**Calculated elastic constant C11, longitudinal speed of sound, shear modulus and elastic constant C12 of crystals that contain ruthenium**

This table contains elastic constant C11, longitudinal speed of sound, shear modulus and elastic constant C12 of 11 crystals that contain ruthenium. The values come from PET-OMat-S calculations run in UPET.

```
crystal	C11 (GPa)	longitudinal speed of sound (km/s)	shear modulus (GPa)	C12 (GPa)
HfNbRuN3 (P3m1)	480	6.216	110	195.81
Nb7Ru (I4/mmm)	237	5.220	39	189.26
Ru3Sn2 (R-3m)	200	4.301	25	177.63
ZrHfRuN3 (P3m1)	464	6.479	133	154.02
TiCoCuRu (P4mm)	227	5.548	72	140.56
SrRuNO2 (P4/mmm)	221	6.603	79	134.08
Co3RuSi3Ge (R3)	316	6.513	94	129.63
Ru4Ge3Sn (R3)	253	4.915	63	118.09
RuMo (P4/mmm)	433	6.004	103	115.33
Zr2NiRuSi2 (R-3m)	172	5.490	43	109.63
MnGa2Ru (P4/mmm)	162	4.520	47	77.43
```

SrRuNO2 has the highest longitudinal speed of sound, at 6.603 km/s. Ru3Sn2 has the lowest, at 4.301 km/s. The data show a tendency for longitudinal speed of sound to increase with shear modulus: entries with a higher shear modulus mostly have a higher longitudinal speed of sound. Compared with SrRuNO2, HfNbRuN3 has a higher shear modulus (110 GPa against 79 GPa) but a lower longitudinal speed of sound (6.216 km/s against 6.603 km/s), contrary to the tendency. A second exception is Ru4Ge3Sn against Zr2NiRuSi2: the shear modulus of Ru4Ge3Sn is higher (63 GPa against 43 GPa), yet its longitudinal speed of sound is lower (4.915 km/s against 5.490 km/s). Separating the 3 crystals that contain nitrogen from the others gives mean longitudinal speeds of sound of 6.433 km/s and 5.314 km/s, respectively.